This table collects 6 point defects in crystals that contain oxygen together with their maximum atomic spin moment and gap between filled and empty levels. The values come from calculations with LDA, run in SIESTA 5.4.2. The crystal structures themselves come from an earlier relaxation with rev-vdW-DF2, a separate method.

| crystal | crystal structure | defect | max. spin moment of an atom (μB) | gap between filled and empty levels (eV) |
|---|---|---|---|---|
| NiPO3 | C2/m | O vacancy (site 2 of 2), cell of 29 atoms | 1.5 | 0.159 |
| MoO3 | P2_1/m | 8.33% N | 0.6 | 0.047 |
| ZnPb2O3 | P4mm | 12.5% In | 0.4 | 0.000 |
| BiIO | P4/nmm | Ge-doped, cell of 24 atoms | 0.4 | 0.151 |
| MgSnO3 | R3m | Al-doped, +2% biaxial strain in the (0001) plane, cell of 35 atoms | 0.2 | 0.000 |
| WO2 | P6_3/mmc | W interstitial, cell of 25 atoms | 0.0 | 0.000 |

As a general tendency, the gap between filled and empty levels is larger where the maximum atomic spin moment is larger. MoO3 with 8.33% N and Ge-doped BiIO go against this. With 0.6 μB, MoO3 with 8.33% N has the larger maximum atomic spin moment (for Ge-doped BiIO it is 0.4 μB), but the gap between filled and empty levels of MoO3 with 8.33% N, 0.047 eV, is smaller than that of Ge-doped BiIO, 0.151 eV.